This table summarizes effective electron mass, band gap and effective hole mass of 6 crystals that contain germanium, as computed at the LDA level with PySCF. All structures had previously been relaxed at the r2SCAN level.

```
crystal     structure  electron mass (mₑ)  band gap (eV)  hole mass (mₑ)
TiPdGe   half-Heusler                 1.2           0.71           0.841
ZrPdGe   half-Heusler                 0.7           0.70           0.522
HfPdGe   half-Heusler                 0.6           0.58           0.415
Si11Ge           P3m1                 0.3           0.54           0.239
TaIrGe   half-Heusler                 0.3           0.95           0.605
Si5Ge           P-3m1                 0.3           0.35           0.189
```

In general, band gap and effective hole mass rise together in this set. Compared with TiPdGe, TaIrGe has a larger band gap (0.95 eV versus 0.71 eV) and yet a smaller effective hole mass (0.605 mₑ versus 0.841 mₑ). Band gaps range from 0.35 eV for Si5Ge to 0.95 eV for TaIrGe.

Band gaps calculated with LDA are usually smaller than measured ones.